## Computed density and volume per atom of elemental crystals

Below are 12 elemental crystals with their density and volume per atom. Each value was calculated in VASP with PBEsol+D4.

```
crystal  structure  density (g/cm³)  volume per atom (Å³)
Ag             bcc            10.96                 16.35
I             Fmmm             6.06                 34.78
Rh             fcc            12.89                 13.26
As            R-3m             6.16                 20.21
Si         diamond             2.36                 19.79
Sb            R-3m             6.99                 28.92
Zr             bcc             7.03                 21.54
Tc             hcp            11.65                 13.82
Pb             fcc            11.80                 29.15
Ge        P4_32_12             6.03                 20.00
Sb             bcc             7.94                 25.45
Ge         diamond             5.38                 22.43
```

Among these crystals, the density of Rh is highest, at 12.89 g/cm³. The density of Si is lowest, at 2.36 g/cm³. Knowing the volume per atom of a crystal here does not help predict its density. Density equals mean atomic mass over volume per atom. If the mass is in u and the volume in Å³, the factor 1.6605 gives g/cm³. The volume per atom is almost equal for Sb (R-3m) and Pb, at 28.92 Å³ and 29.15 Å³. The density is not: 6.99 g/cm³ for Sb (R-3m), 11.80 g/cm³ for Pb.